This table gives calculated formation energy and volume per atom for 16 crystals of space group P1. The method is PBEsol, and the calculations were done in VASP 6.6.1. The mean atomic mass is given for reference. It is derived from the formula, not computed.

| crystal | mean atomic mass (u) | formation energy (eV/atom) | volume per atom (Å³) |
|---|---|---|---|
| HfW3Se8 | 113.5 | -0.30 | 19.37 |
| Ga5InAs2P4 | 61.4 | -0.33 | 21.70 |
| ZnCuAgSnSe4 | 83.9 | -0.34 | 24.15 |
| Sn5Pb3Te4Se2S2 | 121.7 | -0.39 | 28.82 |
| Al2Ga4AsP5 | 46.9 | -0.43 | 20.60 |
| Zn2Ag4Si2S7O | 53.7 | -0.62 | 19.61 |
| Zn2CdSe2S | 72.2 | -0.65 | 23.08 |
| MgCd2HgS4 | 72.2 | -0.70 | 24.38 |
| MgZnSi2S6 | 33.8 | -0.79 | 21.31 |
| HfSnSe2S2 | 86.5 | -0.80 | 21.39 |
| Mg4SiGe2SnN8 | 31.3 | -0.80 | 11.98 |
| TaNbPN | 79.7 | -0.85 | 13.32 |
| Na2ZnSnO4 | 36.8 | -1.69 | 11.54 |
| BaPb2As2O8 | 63.8 | -1.70 | 15.25 |
| Si2As3PO14 | 26.8 | -1.77 | 10.42 |
| ZrSi2GeO8 | 29.0 | -2.64 | 17.16 |

Where the volume per atom is larger, the formation energy is mostly higher too. Compare MgCd2HgS4 with HfW3Se8. With 24.38 Å³ against 19.37 Å³, MgCd2HgS4 has the larger volume per atom. Its formation energy, however, is lower, at -0.70 eV/atom against -0.30 eV/atom. Among these crystals, Sn5Pb3Te4Se2S2 has the largest volume per atom (28.82 Å³) and Si2As3PO14 the smallest volume per atom (10.42 Å³).